Calculated with MACE-MPA-0 in MACE 0.3.16, the maximum zone-centre phonon frequency without LO shift, minimum optical phonon frequency and Young's modulus of 10 crystals that contain palladium are collected in the table below.

\begin{tabular}{lrrrr}
\hline
crystal & structure & max. phonon at Γ, no LO shift (cm⁻¹) & min. optical phonon at Γ (cm⁻¹) & Young's modulus (GPa) \\
\hline
PdPtTe4 & Pca2\_1 & 136 & 33 & 65.01 \\
Pd3Rh3Bi5Sb & Cm & 157 & 40 & 83.49 \\
Cu3Pd3Sn2 & Pmm2 & 192 & 73 & 93.67 \\
CoPdRu2Si8 & P4mm & 366 & 78 & 99.88 \\
Co2PdRuSi8 & Pmmm & 360 & 74 & 100.30 \\
NiPd & WC type & 248 & 111 & 172.90 \\
FePd6Pt & P4/mmm & 210 & 95 & 178.21 \\
FePdB & Cm & 496 & 79 & 187.81 \\
Co3Ni2Pd5 & Cmmm & 208 & 92 & 210.72 \\
MnPd2Pt2Ru3 & Pmmm & 194 & 89 & 294.86 \\
\hline
\end{tabular}

At the top of the Young's modulus range sits MnPd2Pt2Ru3 with 294.86 GPa. At the bottom is PdPtTe4 with 65.01 GPa. Young's modulus and minimum optical phonon frequency tend to rise together here, with some exceptions. Against the tendency, MnPd2Pt2Ru3 shows a higher Young's modulus than NiPd (294.86 GPa vs. 172.90 GPa), while its minimum optical phonon frequency is lower (89 cm⁻¹ vs. 111 cm⁻¹).